Calculations with PBE in GPAW supply the surface energy, work function and density of states near the Fermi level of the 9 films that contain silicon gathered in the following table.

| crystal | crystal structure | film | surface energy (J/m²) | work function (eV) | DOS within 0.2 eV of the Fermi level (states/eV per atom) |
|---|---|---|---|---|---|
| CaZn2Si2(100) | Imm2 | 6.1 Å | 0.824 | 3.832 | 0.38 |
| CaSiGe(11-20) | R3m | 7.8 Å | 0.893 | 3.197 | 0.36 |
| CaAlSi(11-20) | P-6m2 | 12.6 Å | 0.969 | 4.130 | 0.40 |
| HfTiSi4(001) | P2/c | 6.1 Å | 1.760 | 4.595 | 0.68 |
| Mo2SiGe(100) | P2_1 | 14.8 Å | 1.820 | 4.289 | 0.73 |
| IrSi(100) | Pnma | 11.1 Å | 2.504 | 4.945 | 0.63 |
| W2MoSi6(001) | Immm | 19.4 Å | 2.668 | 4.915 | 0.35 |
| NbReSi(10-10) | P-62m | 5.9 Å | 2.708 | 4.449 | 1.02 |
| CoMoSi(100) | Pnma | 9.1 Å | 3.095 | 4.786 | 1.05 |

At the top of the range in work function stands IrSi(100) with 4.945 eV, while CaSiGe(11-20), with 3.197 eV, sits at the bottom. Where the surface energy is higher, the work function is usually larger too. One exception is NbReSi(10-10): its surface energy is higher than that of IrSi(100) (2.708 J/m² against 2.504 J/m²), yet its work function, 4.449 eV, is smaller than that of IrSi(100), 4.945 eV.